The table lists the densities of states near the Fermi level of 10 crystals that contain arsenic, calculated with PBE in VASP 6.6.1. Relaxation of the structures had been carried out beforehand with PBEsol. Unlike the other values, the mean atomic mass was not calculated but taken from the formula.

```
crystal           mean atomic mass (u)  DOS within 0.2 eV of the Fermi level (states/eV per atom)
AlB2AsP2 (P3m1)                   30.9                                                      0.224
CrFeAsP (P3m1)                    53.4                                                      0.594
CrCoAsP (P3m1)                    54.2                                                      0.725
Co2AsP (Pmc2_1)                   55.9                                                      0.556
In2BAsN2 (Imm2)                   57.2                                                      0.022
ScAs (rock salt)                  59.9                                                      0.136
TiAs (P6_3/mmc)                   61.4                                                      0.432
CaMnAsBr (Pmm2)                   62.5                                                      0.231
InBSbAs (R3m)                     80.6                                                      0.352
Y2TlAs3 (P-6m2)                  101.2                                                      0.323
```

The density of states near the Fermi level is highest for CrCoAsP, with 0.725 states/eV per atom, and lowest for In2BAsN2, with 0.022 states/eV per atom. No clear relation between the mean atomic mass and the density of states near the Fermi level is found in this table. The 4 crystals that contain phosphorus have a mean density of states near the Fermi level of 0.525 states/eV per atom, the others one of 0.249 states/eV per atom.